Below are 10 crystals of space group C2/m that contain tin. Their density and volume per atom were computed at the PBEsol level with VASP 6.6.1. Note on the mass column: it comes from the formula alone, not from the calculations.

| crystal | density (g/cm³) | mean atomic mass (u) | volume per atom (Å³) |
|---|---|---|---|
| La4AlAgSn2 | 7.133 | 115.99 | 27.001 |
| Pt3Sn4 | 11.965 | 151.44 | 21.017 |
| Mg4SiSnO8 | 4.146 | 26.57 | 10.644 |
| Sn6C5 | 7.742 | 70.21 | 15.058 |
| Sn2TeS | 6.048 | 99.27 | 27.257 |
| ZrSnO4 | 5.225 | 45.66 | 14.508 |
| HfPt2SnS8 | 6.206 | 78.65 | 21.046 |
| TiSn3Te2Se2S4 | 5.152 | 78.78 | 25.393 |
| Zn2Sn3O8 | 6.318 | 47.30 | 12.431 |
| Sn7TeSe6 | 6.298 | 102.31 | 26.976 |

Look at the column for the volume per atom. Its largest entry, 27.257 Å³, is that of Sn2TeS. Its smallest entry, 10.644 Å³, is that of Mg4SiSnO8. There is a general trend between the mean atomic mass and the volume per atom. It is not strict, but a higher mean atomic mass mostly means a larger volume per atom. An exception to the trend: Pt3Sn4 has a higher mean atomic mass than Sn2TeS (151.44 u against 99.27 u), but a smaller volume per atom (21.017 Å³ against 27.257 Å³). Of the crystals in the table, 3 contain oxygen. Their average volume per atom is 12.528 Å³. For the remaining crystals the average is 23.393 Å³.